Below are 10 point defects in crystals that contain indium with their outward shift of the neighbours, defect formation energy and maximum shift of a host atom. The values come from calculations with PET-MAD-S 1.6, run in UPET 0.3.1.

| crystal | crystal structure | defect | mean outward shift of neighbours (Å) | defect formation energy (eV) | max. shift of a host atom (Å) |
|---|---|---|---|---|---|
| YScInN3 | P3m1 | In-on-Y antisite, cell of 24 atoms | −0.015 | 4.0 | 0.0 |
| ScIn3 | Cu3Au type | In-on-Sc antisite, cell of 32 atoms | 0.012 | 2.8 | 0.0 |
| GaIn2Te3 | P-3m1 | Te-on-Ga antisite, cell of 24 atoms | 0.108 | 1.0 | 0.1 |
| Al2InPN2 | P3m1 | N vacancy (next to 3 Al and 1 In), cell of 23 atoms | 0.057 | 3.2 | 0.4 |
| AlIn3Sb4 | P3m1 | Sb-on-In antisite (site 3 of 3), cell of 32 atoms | 0.078 | 1.5 | 0.1 |
| Al5In | C2/m | In vacancy, cell of 35 atoms | −0.124 | 0.1 | 0.1 |
| InAlSb2 | P3m1 | Al-on-In antisite, cell of 36 atoms | −0.130 | −0.1 | 0.1 |
| AlGaInAs3 | P3m1 | In-on-As antisite (next to 1 Al and 3 In), cell of 24 atoms | 0.139 | 2.7 | 0.3 |
| Y2Sc2InN5 | Cm | In-on-Sc antisite (site 2 of 2), cell of 30 atoms | 0.058 | 4.3 | 0.1 |
| In2AsP | I-42d | P-on-In antisite, cell of 32 atoms | −0.225 | 2.3 | 0.3 |

The defect formation energy is highest for the In-on-Sc antisite in Y2Sc2InN5 (4.3 eV) and lowest for the Al-on-In antisite in InAlSb2 (−0.1 eV). There is no clear link between the outward shift of the neighbours and the defect formation energy here.

We treat neutral defects only. The energies assume exchange of atoms with the pure elements.